**Effective electron mass, transverse speed of sound, refractive index and Poisson's ratio for a set of crystals that contain zinc**

Each row gives one of 6 crystals that contain zinc. The columns hold the effective electron mass, transverse speed of sound, refractive index and Poisson's ratio, as calculated with PBEsol in VASP.

| crystal | structure | electron mass (mₑ) | transverse speed of sound (km/s) | long-wavelength refractive index | Poisson's ratio |
|---|---|---|---|---|---|
| Zn2GaPN4 | I-4 | 0.3 | 4.313 | 2.346 | 0.272 |
| MgZnSi2O6 | R3 | 0.4 | 4.772 | 1.868 | 0.283 |
| ZnGa4CdO8 | F-43m | 0.2 | 3.195 | 2.095 | 0.339 |
| MgZn2CdS4 | Pm | 0.2 | 2.489 | 2.371 | 0.342 |
| Mg3Zn3Te2Se4 | Cm | 0.1 | 1.997 | 2.547 | 0.342 |
| CaZn2O3 | I-4m2 | 0.3 | 2.319 | 2.081 | 0.403 |

The largest effective electron mass here is 0.4 mₑ, for MgZnSi2O6. The smallest is 0.1 mₑ, for Mg3Zn3Te2Se4. The refractive index tends to fall as the effective electron mass rises. Some crystals do not follow this.

Zn2GaPN4 and ZnGa4CdO8 do not fit the tendency. The effective electron mass is 0.3 mₑ for Zn2GaPN4 and 0.2 mₑ for ZnGa4CdO8. The refractive index is 2.346 for Zn2GaPN4 and 2.095 for ZnGa4CdO8, so the refractive index of Zn2GaPN4 is higher. The mean effective electron mass is 0.3 mₑ for the 3 crystals that contain oxygen. It is 0.2 mₑ for the remaining ones.